Calculations with PBE in Quantum ESPRESSO 7.5 gave effective electron mass, effective hole mass and minimum direct gap for 7 crystals of three elements. The results are listed below. Before these calculations, the structures had been relaxed with PBEsol.

| crystal | structure | electron mass (mₑ) | hole mass (mₑ) | minimum direct gap (eV) |
|---|---|---|---|---|
| CsIF2 | R-3m | 1.0 | 1.9 | 2.710 |
| Zn4PbSe5 | R3m | 0.9 | 0.4 | 1.187 |
| Si3CO8 | C2 | 0.5 | 2.3 | 5.957 |
| HfSnN2 | Ima2 | 0.4 | 0.7 | 1.677 |
| AlBP2 | P-4m2 | 0.4 | 0.4 | 0.526 |
| Al4InP5 | R3m | 0.3 | 0.4 | 2.038 |
| Mg4TeSe3 | P3m1 | 0.2 | 0.5 | 1.717 |

Si3CO8 has the largest minimum direct gap in the table, 5.957 eV. The smallest minimum direct gap belongs to AlBP2, with 0.526 eV. A larger minimum direct gap mostly goes with a larger effective hole mass. Al4InP5 does not follow this. Its minimum direct gap is larger than that of HfSnN2, 2.038 eV against 1.677 eV. Yet its effective hole mass is smaller: 0.4 mₑ against 0.7 mₑ.